Calculated mean nearest-neighbour distance and Debye temperature of 6 crystals of two elements are given below. Method: revPBE. Program: VASP.

| crystal | mean nearest-neighbour distance (Å) | elastic Debye temperature (K) |
|---|---|---|
| VC | 2.089 | 949.10 |
| TiN | 2.136 | 907.12 |
| TiC | 2.178 | 906.89 |
| ScN | 2.271 | 865.00 |
| ZrN | 2.307 | 651.69 |
| ZrC | 2.364 | 686.50 |

In most cases, the higher the Debye temperature, the smaller the mean nearest-neighbour distance. Compare ZrC and ZrN: Debye temperature 686.50 K against 651.69 K, mean nearest-neighbour distance 2.364 Å against 2.307 Å. Here the higher Debye temperature comes with a mean nearest-neighbour distance that is larger. The Debye temperature of VC, 949.10 K, is the highest in the table. That of ZrN, 651.69 K, is the lowest.